## Calculated elastic constant C33, elastic constant C11 and density for crystals of four elements

What follows is a table of 10 crystals of four elements. For each, the elastic constant C33, elastic constant C11 and density come from calculations with MACE-MPA-0, carried out in MACE.

```
crystal      structure  C33 (GPa)  C11 (GPa)  density (g/cm³)
Mg3Pb2As2O2     I4/mmm      71.32     110.19             6.47
YSc2Al2P5          R3m     167.94     164.03             3.50
Na2ZrMoO6           R3     146.65     190.11             4.30
Si6GePb2C7        P3m1     172.04     231.50             5.65
Cs2Zn3N2O       P6/mmm      42.23      45.42             3.58
Mg2ZnBeTe4         R3m      91.05      71.41             4.34
Be2GeSnAs4         I-4     106.27      95.46             4.92
MgHfAl2O6        P-3m1     186.70     254.64             5.49
LaAl2BiO6       P4/mmm     316.45     316.04             7.46
Hf3Ta3Al2C4       P3m1     288.59     378.62            11.52
```

Crystals with a higher density tend to have a higher elastic constant C11 as well. The tendency does not hold everywhere. Compared with YSc2Al2P5, Mg2ZnBeTe4 has a higher density (4.34 g/cm³ against 3.50 g/cm³) but a lower elastic constant C11 (71.41 GPa against 164.03 GPa). Another case of this kind involves Mg3Pb2As2O2 and Na2ZrMoO6. With a higher density of 6.47 g/cm³ against 4.30 g/cm³ for Na2ZrMoO6, Mg3Pb2As2O2 might be expected to follow the tendency, yet its elastic constant C11 of 110.19 GPa is lower than the 190.11 GPa found for Na2ZrMoO6. The density ranges from 3.50 g/cm³ for YSc2Al2P5 up to 11.52 g/cm³ for Hf3Ta3Al2C4. On average, the density is 6.99 g/cm³ for the 4 crystals that contain aluminium and 4.88 g/cm³ for the remaining ones.